Band gap and effective electron mass of crystals of space group Cm

Below you'll find band gap and effective electron mass for 8 crystals of space group Cm. These are calculated values. I used SIESTA with PBEsol. Before these runs, the structures were relaxed with a different method, r2SCAN. The mean atomic mass column comes straight from the formula, not from the calculations.

| crystal | band gap (eV) | electron mass (mₑ) | mean atomic mass (u) |
|---|---|---|---|
| Si10GeSn | 0.4 | 0.3 | 39.3 |
| Y2ScGaN4 | 0.7 | 0.3 | 43.6 |
| Zn3SnO4 | 1.0 | 0.4 | 47.4 |
| MgSi2SnN4 | 0.8 | 0.5 | 31.9 |
| LuYO3 | 3.7 | 1.0 | 62.4 |
| TaNbAl2O8 | 3.6 | 1.4 | 38.0 |
| Li4Nb4SO7 | 1.3 | 2.1 | 34.0 |
| YScO3 | 3.7 | 2.2 | 36.4 |

Group the crystals by whether they contain oxygen. The 5 that do have a mean effective electron mass of 1.4 mₑ. The others come to 0.4 mₑ. Effective electron mass and band gap tend to go together. Where the effective electron mass is larger, the band gap is usually larger too. LuYO3 and Li4Nb4SO7 are a counterexample. With 2.1 mₑ against 1.0 mₑ, Li4Nb4SO7 has the larger effective electron mass. But its band gap is smaller: 1.3 eV, against 3.7 eV for LuYO3.

Band gaps from PBEsol are usually smaller than measured ones.